This table summarizes electron mean free path at 300 K and volume per atom of 12 crystals of space group P-6m2, as computed at the PBEsol level with the unnamed plane-wave code.

| crystal | electron mean free path at 300 K (nm) | volume per atom (Å³) |
|---|---|---|
| Zn3Pt | 11.1 | 14.26 |
| TaRh6Mo | 10.3 | 14.01 |
| Ru3Mo | 4.4 | 13.82 |
| TiNi6Si4 | 4.7 | 11.66 |
| TaNbCo6 | 9.0 | 11.55 |
| Zr2HfNbN4 | 4.8 | 11.32 |
| Ti2CN | 7.9 | 11.31 |
| TaWC2 | 4.8 | 10.76 |
| Nb2CN | 4.2 | 10.70 |
| ZrNb5N6 | 11.2 | 10.63 |
| Ti2W3N5 | 5.7 | 9.80 |
| NbVN2 | 10.7 | 9.56 |

Among all entries, ZrNb5N6 has the longest electron mean free path at 300 K at 11.2 nm, while Nb2CN has the shortest at 4.2 nm. Across these crystals, electron mean free path at 300 K does not follow volume per atom in any evident way. Despite similar volumes per atom, 11.32 Å³ for Zr2HfNbN4 and 11.31 Å³ for Ti2CN, their electron mean free paths at 300 K differ clearly: 4.8 nm against 7.9 nm.